For 13 crystals of space group C2/m that contain oxygen, the table shows the minimum direct gaps. These were obtained from HSEsol calculations in VASP. The crystal structures had been relaxed with r2SCAN before these calculations. The column with the mean atomic mass is not a computed result. It is derived from the formula.

```json
[
  {"crystal": "Hf2N2O", "minimum direct gap (eV)": 3.3, "mean atomic mass (u)": 80.2},
  {"crystal": "CdSnO3", "minimum direct gap (eV)": 2.2, "mean atomic mass (u)": 55.8},
  {"crystal": "HfCdO3", "minimum direct gap (eV)": 4.4, "mean atomic mass (u)": 67.8},
  {"crystal": "MgV2O6", "minimum direct gap (eV)": 4.3, "mean atomic mass (u)": 24.7},
  {"crystal": "Zr2SiGeO8", "minimum direct gap (eV)": 2.9, "mean atomic mass (u)": 34.3},
  {"crystal": "Zr3HfO8", "minimum direct gap (eV)": 5.2, "mean atomic mass (u)": 48.3},
  {"crystal": "Ga2O3", "minimum direct gap (eV)": 4.1, "mean atomic mass (u)": 37.5},
  {"crystal": "SiGeSn2O8", "minimum direct gap (eV)": 3.3, "mean atomic mass (u)": 38.8},
  {"crystal": "Na2TaO3", "minimum direct gap (eV)": 2.0, "mean atomic mass (u)": 45.8},
  {"crystal": "CdCu2SnO4", "minimum direct gap (eV)": 1.8, "mean atomic mass (u)": 52.8},
  {"crystal": "HfTi3O8", "minimum direct gap (eV)": 3.4, "mean atomic mass (u)": 37.5},
  {"crystal": "Ti2SiGeO8", "minimum direct gap (eV)": 2.6, "mean atomic mass (u)": 27.0},
  {"crystal": "Hf2SiGeO8", "minimum direct gap (eV)": 3.2, "mean atomic mass (u)": 48.8}
]
```

The minimum direct gap is largest for Zr3HfO8, with 5.2 eV. It is smallest for CdCu2SnO4, with 1.8 eV. The mean atomic mass does not follow the minimum direct gap in any clear way in this table. The 3 crystals that contain tin have a mean minimum direct gap of 2.4 eV. For the others, the mean is 3.5 eV. Along Ti2SiGeO8 2.6 eV, Zr2SiGeO8 2.9 eV, Hf2SiGeO8 3.2 eV, one element is replaced by the next one down its group. Each step raises the minimum direct gap.